Calculations with LAK in VASP gave the volume per atom and lattice parameter c for 10 crystals of space group P4/mmm that contain nitrogen, which are tabulated below.

```json
[
  {"crystal": "TiCrCN", "volume per atom (Å³)": 9.83, "c (Å)": 4.27},
  {"crystal": "ScAlN2", "volume per atom (Å³)": 10.22, "c (Å)": 4.34},
  {"crystal": "ScGaN2", "volume per atom (Å³)": 10.82, "c (Å)": 4.43},
  {"crystal": "HfTiCN", "volume per atom (Å³)": 11.18, "c (Å)": 4.52},
  {"crystal": "Nb2CN", "volume per atom (Å³)": 11.25, "c (Å)": 4.48},
  {"crystal": "ZrHfN2", "volume per atom (Å³)": 12.06, "c (Å)": 4.58},
  {"crystal": "YAlN2", "volume per atom (Å³)": 12.31, "c (Å)": 4.59},
  {"crystal": "ScInN2", "volume per atom (Å³)": 12.35, "c (Å)": 4.66},
  {"crystal": "YGaN2", "volume per atom (Å³)": 12.93, "c (Å)": 4.66},
  {"crystal": "InBiN2", "volume per atom (Å³)": 15.43, "c (Å)": 4.97}
]
```

The lattice parameter c ranged from 4.27 Å for TiCrCN to 4.97 Å for InBiN2. A larger volume per atom was, as a rule, accompanied by a larger lattice parameter c. The tendency did not hold for Nb2CN compared with HfTiCN: with a larger volume per atom (11.25 Å³ against 11.18 Å³), Nb2CN had a smaller lattice parameter c, 4.48 Å against 4.52 Å. Along the series ScAlN2 4.34 Å, ScGaN2 4.43 Å, ScInN2 4.66 Å, in which one element was replaced by the next one down its group, the lattice parameter c rose at every step. A mean lattice parameter c of 4.42 Å was found for the 3 crystals that contain carbon, and one of 4.60 Å for the rest.